Below are band gap and mean nearest-neighbour distance for 16 crystals that contain iodine. All numbers come from LDA calculations run in Quantum ESPRESSO.

| crystal | structure | band gap (eV) | mean nearest-neighbour distance (Å) |
|---|---|---|---|
| Li4H3I | Pm-3m | 3.43 | 2.46 |
| PbI2 | Pnma | 2.10 | 3.14 |
| Sr2IN | R-3m | 1.76 | 2.79 |
| Cs2LiSbI6 | P4/mmm | 0.00 | 3.09 |
| MgIBr | P3m1 | 3.04 | 2.74 |
| Li2HI | P4/mmm | 2.66 | 2.62 |
| LaI3 | R-3 | 2.67 | 3.12 |
| FePb2I6 | Fm-3m | 0.00 | 2.75 |
| LiICl2 | R-3m | 1.37 | 2.31 |
| Li4I3Br | Pm-3m | 3.96 | 2.85 |
| Sr2AsI | R-3m | 1.18 | 3.12 |
| CsICl2 | R-3m | 2.00 | 2.76 |
| Co2IBr3 | P-6m2 | 0.00 | 2.38 |
| Cd2IBr3 | P-6m2 | 0.00 | 2.68 |
| LaIO | P4/nmm | 3.11 | 2.71 |
| Al2GePbI2 | P3m1 | 0.00 | 2.80 |

Of all entries, PbI2 has the largest mean nearest-neighbour distance (3.14 Å) and LiICl2 the smallest (2.31 Å). No clear relation between band gap and mean nearest-neighbour distance shows up in this table.

Measured band gaps are usually larger than those from LDA.